Sheets that contain sulfur: band gap and ionisation energy

The table holds 6 sheets that contain sulfur with their band gap and ionisation energy, all calculated with revTPSS using VASP. The crystal structures had been relaxed with PBE+D3(BJ) before these calculations.

```json
[
  {"crystal": "WMoS4", "form": "single layer", "band gap (eV)": 1.81, "ionisation energy (eV)": 5.836},
  {"crystal": "SnS2", "form": "3 layers", "band gap (eV)": 1.57, "ionisation energy (eV)": 6.740},
  {"crystal": "ZrHfS4", "form": "2 layers", "band gap (eV)": 1.08, "ionisation energy (eV)": 6.411},
  {"crystal": "Bi2Sb2Te3S3", "form": "single layer", "band gap (eV)": 0.78, "ionisation energy (eV)": 5.478},
  {"crystal": "Zr2Se3S", "form": "single layer", "band gap (eV)": 0.48, "ionisation energy (eV)": 5.760},
  {"crystal": "ZrSnS4", "form": "2 layers", "band gap (eV)": 0.26, "ionisation energy (eV)": 6.617}
]
```

Of all rows, SnS2 shows the highest ionisation energy, at 6.740 eV. The lowest ionisation energy belongs to Bi2Sb2Te3S3, at 5.478 eV. There is no clear trend linking the ionisation energy to the band gap across these rows.